**Computed lattice parameter a and effective electron mass for a set of crystals of space group Pm**

This table shows the lattice parameter a and effective electron mass of 8 crystals of space group Pm. None of the values is measured: all were calculated in the unnamed code with r2SCAN+D4.

| crystal | a (Å) | electron mass (mₑ) |
|---|---|---|
| BiSbAsPO8 | 4.7423 | 0.85 |
| MgZnCd2S4 | 6.5770 | 0.21 |
| Zn8TeSe3S4 | 6.8098 | 0.16 |
| In4Se3S | 6.9080 | 0.14 |
| Bi4SeS5 | 6.9961 | 0.22 |
| In4TeSe2S | 7.0278 | 0.14 |
| Zn4Cd4TeSe3S4 | 7.1356 | 0.14 |
| MgZnCd2Te4 | 7.4204 | 0.13 |

- The effective electron mass and the lattice parameter a tend to move in opposite directions: where the effective electron mass is larger, the lattice parameter a is mostly smaller.
- Bi4SeS5 and Zn8TeSe3S4 are one example that goes against this tendency. Bi4SeS5 has the larger effective electron mass (0.22 mₑ against 0.16 mₑ), but its lattice parameter a is larger: 6.9961 Å against 6.8098 Å.
- The lattice parameter a ranges from 4.7423 Å for BiSbAsPO8 to 7.4204 Å for MgZnCd2Te4.